For 15 films that contain tellurium, we calculated the ionisation energy, mean nearest-neighbour distance, band gap and surface energy with r2SCAN in the unnamed code, and the results are listed in the table.

| crystal | crystal structure | film | ionisation energy (eV) | mean nearest-neighbour distance (Å) | band gap (eV) | surface energy (J/m²) |
|---|---|---|---|---|---|---|
| Ag6TeO6(10-11) | R-3 | 10.0 Å | 5.58 | 2.06 | 0.45 | 0.5 |
| Sn2Te5(010) | C2/m | 10.7 Å | 4.69 | 2.86 | 0.52 | 0.3 |
| Sc2GeTe3Se(010) | Imm2 | 11.6 Å | 4.71 | 2.70 | 0.56 | 0.3 |
| SnPb4Te2S3(010) | I4mm | 12.5 Å | 3.95 | 2.82 | 0.65 | 0.1 |
| GeSnSb2Te5(010) | Cm | 12.4 Å | 4.63 | 2.81 | 0.66 | 0.1 |
| TlAgTe(010) | Pnma | 7.3 Å | 4.69 | 2.91 | 0.92 | 0.3 |
| In2CuAgTe2Se2(100) | C2 | 15.2 Å | 5.14 | 2.55 | 0.93 | 0.6 |
| Ge2SnTe2S(010) | Cm | 8.4 Å | 4.83 | 2.59 | 0.93 | 0.3 |
| Zn4TeSe2S(100) | I-42m | 14.2 Å | 4.80 | 2.36 | 1.03 | 0.9 |
| MgZn2Hg2Te5(100) | I-4m2 | 6.7 Å | 5.15 | 2.69 | 1.18 | 0.3 |
| Sc2Ge2Te4Se(010) | Cm | 11.5 Å | 5.12 | 2.71 | 1.34 | 0.2 |
| Ga2In2Te5S(010) | Cm | 8.3 Å | 5.63 | 2.56 | 1.64 | 0.3 |
| Cd2TeSe(11-20) | P3m1 | 9.1 Å | 5.85 | 2.66 | 1.93 | 0.2 |
| MgZnTe2(110) | I-42d | 20.0 Å | 5.75 | 2.67 | 2.56 | 0.3 |
| Mg2Zn3TeSe4(11-20) | R3m | 8.2 Å | 6.04 | 2.46 | 2.61 | 0.3 |

In most cases, going to a crystal with a higher ionisation energy also brings a larger band gap. A counterexample is Ag6TeO6(10-11), which has a higher ionisation energy than TlAgTe(010) (5.58 eV against 4.69 eV) and still a band gap that is smaller (0.45 eV against 0.92 eV).